The following 12 point defects in crystals that contain ruthenium were calculated with PBEsol, using the unnamed code. For each crystal the table shows the change in volume per atom and distance to the site's neighbours.

| crystal | crystal structure | defect | change in volume (%) | mean distance to neighbours (Å) |
|---|---|---|---|---|
| NbAlRu2 | Heusler | Co-doped, cell of 32 atoms | −0.69 | 2.626 |
| LiRuBi2O6 | P2_1/c | Sn-doped, cell of 40 atoms | −0.39 | 2.373 |
| Nb3Ru | P4/mmm | Mo-doped, cell of 32 atoms | −0.38 | 2.744 |
| Ti4NiRu5 | P4/mmm | 5% Fe | −0.33 | 2.727 |
| BaRu2As2 | I4/mmm | 3.85% Si | −0.28 | 2.334 |
| RuTeSe | Pmn2_1 | As-doped, cell of 24 atoms | −0.13 | 2.525 |
| Co6Ru | C2/m | 4.17% Al | 0.84 | 2.529 |
| Ti4NbRu5 | P4/m | Hf-doped, cell of 30 atoms | 1.14 | 2.698 |
| ScRu | CsCl type | 25% Zr | 1.36 | 2.755 |
| Ru | hcp | 6.25% Ag | 1.37 | 2.712 |
| Co3Ru2Si5 | P4/mmm | Ir-doped, cell of 40 atoms | 1.38 | 2.639 |
| RuPSe | P2_1/c | 8.33% Te | 2.22 | 2.528 |

ScRu with 25% Zr has the largest distance to the site's neighbours in the table (2.755 Å), and BaRu2As2 with 3.85% Si the smallest (2.334 Å). The distance to the site's neighbours and the change in volume per atom do not appear to be related in any clear way for these crystals. Compare As-doped RuTeSe and RuPSe with 8.33% Te. Their distances to the site's neighbours are almost equal, 2.525 Å and 2.528 Å, while the change in volume per atom is −0.13 % for As-doped RuTeSe and 2.22 % for RuPSe with 8.33% Te.